Calculations with PBEsol in the unnamed plane-wave code have now been completed for 7 point defects in crystals that contain lanthanum, and the table presents the resulting distance to the site's neighbours, substitution energy, gap between filled and empty levels and change in volume per atom.

```
crystal    crystal structure                      defect  mean distance to neighbours (Å)  substitution energy (eV)  gap between filled and empty levels (eV)  change in volume (%)
LaVO4                 P2_1/c   P-doped, cell of 24 atoms                             1.77                      6.19                                     0.255                 5.466
Ba2LaSbO6                R-3  Zn-doped, cell of 40 atoms                             2.20                      7.32                                     0.000                -3.174
LaAuPb                P6_3mc   Y-doped, cell of 24 atoms                             3.45                      0.21                                     0.000                -0.999
La2Si2O7              P2_1/m  Cl-doped, cell of 44 atoms                             2.09                      5.53                                     0.052                 2.418
LaYCuAuO4              P-6m2  Ag-doped, cell of 48 atoms                             1.99                      0.57                                     2.337                 0.593
La5Pb3Cl            P6_3/mcm  Si-doped, cell of 36 atoms                             3.54                      0.22                                     0.000                -1.226
LaLuF6                  P2/m  Hf-doped, cell of 32 atoms                             2.20                      3.70                                     0.063                -3.274
```

Where the gap between filled and empty levels is larger, the distance to the site's neighbours is usually smaller. One departure from the trend concerns Ag-doped LaYCuAuO4 and P-doped LaVO4. With a gap between filled and empty levels of 2.337 eV, Ag-doped LaYCuAuO4 lies above P-doped LaVO4 at 0.255 eV, but its distance to the site's neighbours, 1.99 Å, is larger than that of P-doped LaVO4, 1.77 Å.

The defect energies are stated for neutral defects, with atoms exchanged with the pure elements.